# Results for point defects in crystals that contain aluminium: distance to the site's neighbours, change in volume per atom and substitution energy

Using UPET at the PET-OMAD-S level, we calculated the distance to the site's neighbours, change in volume per atom and substitution energy of 14 point defects in crystals that contain aluminium. The table summarizes the results.

\begin{tabular}{lrrrrr}
\hline
crystal & crystal structure & defect & mean distance to neighbours (Å) & change in volume (\%) & substitution energy (eV) \\
\hline
AlCoO3 & R-3 & In-doped, cell of 40 atoms & 2.1130 & 2.86 & 4.77 \\
MgAl2 & I4\_1/amd & In-doped, +1.5\% biaxial strain in the (001) plane, cell of 24 atoms & 2.8413 & 1.59 & 0.24 \\
AlGaSbAs & Cm & Hg-doped, cell of 32 atoms & 2.6760 & 0.93 & 0.87 \\
AlGaIn2Sb3As & Amm2 & Cd-doped, cell of 32 atoms & 2.7336 & 0.82 & 0.27 \\
Mg16ScAl12 & I-43m & Sn-doped, cell of 29 atoms & 3.2645 & 0.69 & -0.07 \\
AlNiCuAg & F-43m & Pb-doped, cell of 32 atoms & 2.6915 & 2.67 & 2.05 \\
AlAgO2 & P6\_3/mmc & Pb-doped, cell of 32 atoms & 2.2925 & 2.21 & 0.38 \\
Ga3AlAs4 & Amm2 & P-doped, cell of 32 atoms & 2.3819 & -0.77 & -0.14 \\
Al2In4PN5 & Cm & Ga-doped, cell of 24 atoms & 2.0171 & 0.54 & 1.35 \\
Sc2AlN3 & Immm & Pb-doped, cell of 30 atoms & 2.2886 & 2.20 & 7.47 \\
Al4GaAsP4 & Cm & S-doped, cell of 30 atoms & 2.4259 & -0.31 & -0.66 \\
Al3GaAs2N2 & R3m & Si-doped, cell of 32 atoms & 2.3316 & 4.73 & 2.04 \\
GaAlN2 & P3m1 & Zn-doped, cell of 36 atoms & 2.0031 & 0.42 & 1.83 \\
Al2PN & R3m & S-doped, cell of 28 atoms & 2.3046 & -0.12 & -1.25 \\
\hline
\end{tabular}

In most cases, the change in volume per atom is larger where the substitution energy is higher. Zn-doped GaAlN2 departs from this trend: its substitution energy of 1.83 eV exceeds the 0.24 eV of In-doped MgAl2, yet its change in volume per atom of 0.42 % is smaller than the 1.59 % of In-doped MgAl2. At the extremes of substitution energy lie Pb-doped Sc2AlN3, with 7.47 eV, and S-doped Al2PN, with -1.25 eV.